# Effective hole mass and Young's modulus of crystals that contain antimony from calculation

Calculations with Quantum ESPRESSO at the PBEsol level yielded the effective hole mass and Young's modulus reported below for 11 crystals that contain antimony.

```
crystal     structure  hole mass (mₑ)  Young's modulus (GPa)
LiSbSe2          R-3m            0.69                     66
Al4SbAs2P       P-42m            0.22                     95
Sr3SbCl3        Pm-3m            0.33                     47
Al3SbAsP         P3m1            0.24                     93
Li9BiSb2         Immm            0.25                     62
B6SbAsP4         C222            0.27                    315
Al3SbAsP         Imm2            0.24                     94
Al3Sb2As         P3m1            0.18                     80
Al2GaSb3         P3m1            0.11                     76
YSc3Pt4Sb4      P-43m            0.20                    150
B3SbAsP          Imm2            0.24                    272
```

Of all entries, LiSbSe2 shows the largest effective hole mass, 0.69 mₑ, and Al2GaSb3 the smallest, 0.11 mₑ. Within this table, the effective hole mass and the Young's modulus show no clear relation to each other. The 5 crystals that contain aluminium have a mean effective hole mass of 0.20 mₑ, while the remaining ones average 0.33 mₑ. It should be kept in mind that calculations of this kind leave open whether every one of these crystals can be made, as some exist only on paper.